### Crystals of three elements: volume per atom and density of states near the Fermi level

The volume per atom and density of states near the Fermi level shown here for 11 crystals of three elements are calculated values. VASP was used, with PBE as the method.

<table>
<tr><th>crystal</th><th>structure</th><th>volume per atom (Å³)</th><th>DOS within 0.2 eV of the Fermi level (states/eV per atom)</th></tr>
<tr><td>CsZr2P2</td><td>I4/mmm</td><td>31.21</td><td>0.512</td></tr>
<tr><td>Ga2BiAs</td><td>R3m</td><td>28.55</td><td>0.134</td></tr>
<tr><td>Si2Ge5Sn</td><td>Cm</td><td>24.23</td><td>0.018</td></tr>
<tr><td>Ta3NbP4</td><td>Pmmm</td><td>16.26</td><td>0.653</td></tr>
<tr><td>CuPtIr</td><td>half-Heusler</td><td>15.82</td><td>1.941</td></tr>
<tr><td>CoPd2Si6</td><td>Immm</td><td>14.98</td><td>0.233</td></tr>
<tr><td>CoCuRu</td><td>Imm2</td><td>12.21</td><td>1.247</td></tr>
<tr><td>PtOsO4</td><td>Cmmm</td><td>11.21</td><td>0.527</td></tr>
<tr><td>Hf2CrN3</td><td>P-3m1</td><td>10.68</td><td>0.323</td></tr>
<tr><td>Ta2W3N5</td><td>P-6m2</td><td>10.60</td><td>0.354</td></tr>
<tr><td>TiBeB</td><td>P-6m2</td><td>9.76</td><td>0.400</td></tr>
</table>

The largest volume per atom in the table is found for CsZr2P2 (31.21 Å³), the smallest for TiBeB (9.76 Å³). Between volume per atom and density of states near the Fermi level, no clear connection can be made out for these crystals.